For 14 crystals that contain tungsten, the density, phonon-limited resistivity at 300 K and mean nearest-neighbour distance were calculated with r2SCAN, using the unnamed code. The results are given in the table below. The mean atomic mass follows from the chemical formula alone and is not a result of the calculations.

| crystal | structure | mean atomic mass (u) | density (g/cm³) | resistivity from phonons at 300 K (μΩ cm) | mean nearest-neighbour distance (Å) |
|---|---|---|---|---|---|
| Ir2W | Cmcm | 189.4 | 21.496 | 21.6 | 2.700 |
| Ir3Ru3W2 | P-6m2 | 155.9 | 18.222 | 10.8 | 2.696 |
| W3N | P6_322 | 141.4 | 17.764 | 53.1 | 2.093 |
| W2C | Pnnm | 126.6 | 16.906 | 22.2 | 2.112 |
| NbWMo2 | F-43m | 117.2 | 12.021 | 5.8 | 2.760 |
| TaWMoAs3 | R3 | 114.3 | 11.461 | 22.1 | 2.567 |
| TiCuW | P4/nmm | 98.4 | 11.211 | 14.0 | 2.632 |
| ZrHf2WN4 | P3m1 | 86.0 | 12.639 | 64.8 | 2.203 |
| TaWMo2P4 | Pmm2 | 85.1 | 9.566 | 21.5 | 2.464 |
| V3W | P4/mmm | 84.2 | 10.052 | 17.3 | 2.624 |
| TaW2Si6 | Fmmm | 79.7 | 9.620 | 17.0 | 2.619 |
| WMoSi4 | P4/mmm | 65.4 | 8.108 | 13.6 | 2.588 |
| V3Ga2WC2 | P3m1 | 62.5 | 8.552 | 22.1 | 2.194 |
| Ti2WSi6 | C222 | 49.8 | 6.039 | 16.4 | 2.534 |

Among these crystals, the phonon-limited resistivity at 300 K of ZrHf2WN4 is the highest, at 64.8 μΩ cm. That of NbWMo2 is the lowest, at 5.8 μΩ cm. The phonon-limited resistivity at 300 K broadly runs against the mean nearest-neighbour distance: where the mean nearest-neighbour distance is larger, the phonon-limited resistivity at 300 K is mostly lower. One exception concerns Ir2W and WMoSi4. The mean nearest-neighbour distance is larger for Ir2W (2.700 Å) than for WMoSi4 (2.588 Å), while the phonon-limited resistivity at 300 K of Ir2W, at 21.6 μΩ cm, is higher than that of WMoSi4, at 13.6 μΩ cm. Although the mean nearest-neighbour distance of W3N (2.093 Å) is close to that of W2C (2.112 Å), their phonon-limited resistivity at 300 K differs clearly: 53.1 μΩ cm against 22.2 μΩ cm.